Crystals that contain nitrogen, with calculated shear modulus and bulk modulus

The following 11 crystals that contain nitrogen were calculated with PET-MAD-S 1.6 in UPET, and the table reports their shear modulus and bulk modulus. The mean atomic mass given in the table is derived from the composition alone.

<table>
<tr><th>crystal</th><th>structure</th><th>shear modulus (GPa)</th><th>mean atomic mass (u)</th><th>bulk modulus (GPa)</th></tr>
<tr><td>Li8PH2N</td><td>I-4</td><td>17.7</td><td>8.5</td><td>33.91</td></tr>
<tr><td>Al4PN3</td><td>P-43m</td><td>101.1</td><td>22.6</td><td>169.23</td></tr>
<tr><td>WMo3N4</td><td>Cmce</td><td>164.0</td><td>66.0</td><td>305.17</td></tr>
<tr><td>In4Ag3AuI4N4</td><td>C2</td><td>16.1</td><td>96.5</td><td>55.15</td></tr>
<tr><td>Al5Ga2InAs6N2</td><td>Pm</td><td>48.4</td><td>54.2</td><td>80.82</td></tr>
<tr><td>Nb4CN2</td><td>I-4m2</td><td>99.4</td><td>58.8</td><td>237.92</td></tr>
<tr><td>HfTiTa2N4</td><td>Pmm2</td><td>193.6</td><td>80.5</td><td>257.09</td></tr>
<tr><td>H4NF</td><td>P6_3mc</td><td>5.2</td><td>6.2</td><td>32.05</td></tr>
<tr><td>SiGe3Sn2N8</td><td>C2</td><td>89.2</td><td>42.5</td><td>184.92</td></tr>
<tr><td>BaGe6N8</td><td>Imm2</td><td>75.5</td><td>45.7</td><td>122.63</td></tr>
<tr><td>TiNb2CN2</td><td>Imm2</td><td>137.2</td><td>45.6</td><td>274.31</td></tr>
</table>

The shear modulus is highest for HfTiTa2N4 and lowest for H4NF, with values of 193.6 GPa and 5.2 GPa respectively. In general, the bulk modulus rises with the shear modulus, though not in every case. Li8PH2N and In4Ag3AuI4N4 run counter to this tendency. Li8PH2N has the higher shear modulus of the two, 17.7 GPa against 16.1 GPa, but a lower bulk modulus, 33.91 GPa against 55.15 GPa.